## Point defects in crystals that contain tin: change in volume per atom and distance to the site's neighbours

The table gives calculated change in volume per atom and distance to the site's neighbours for 10 point defects in crystals that contain tin. The calculations were done in GPAW at the PBEsol level.

\begin{tabular}{lrrrr}
\hline
crystal & crystal structure & defect & change in volume (\%) & mean distance to neighbours (Å) \\
\hline
Si5Sn & P3m1 & B-doped, cell of 24 atoms & -4.088 & 2.103 \\
SnS2 & I4\_1/amd & Rh-doped, cell of 24 atoms & -1.936 & 2.364 \\
Si4GeSn & P3m1 & Ga-doped, cell of 36 atoms & -1.368 & 2.398 \\
GeSn & Pm & 12.5\% P & -0.676 & 2.539 \\
HfSn3Se8 & R-3m & P-doped, cell of 24 atoms & -1.230 & 2.582 \\
Si3Ge2Sn & P3m1 & 25\% Pb & 0.708 & 2.612 \\
Si3Ge4Sn & Amm2 & 25\% Sb, +2.4\% biaxial strain in the (001) plane & 3.798 & 2.677 \\
Sn2TeSe & R-3m & As-doped, cell of 28 atoms & -0.364 & 2.890 \\
PbSnS2 & R-3m & Se-doped, cell of 28 atoms & 0.914 & 2.969 \\
GeSnTeSe & R3m & I-doped, cell of 28 atoms & 0.855 & 3.105 \\
\hline
\end{tabular}

The change in volume per atom ranges from -4.088 % for B-doped Si5Sn up to 3.798 % for Si3Ge4Sn with 25% Sb. Most of the time, the crystals whose distance to the site's neighbours is larger are also the ones whose change in volume per atom is larger. I-doped GeSnTeSe and Si3Ge4Sn with 25% Sb depart from this pattern. The distance to the site's neighbours is larger for I-doped GeSnTeSe (3.105 Å) than for Si3Ge4Sn with 25% Sb (2.677 Å), yet the change in volume per atom of I-doped GeSnTeSe, at 0.855 %, is smaller than the 3.798 % found for Si3Ge4Sn with 25% Sb.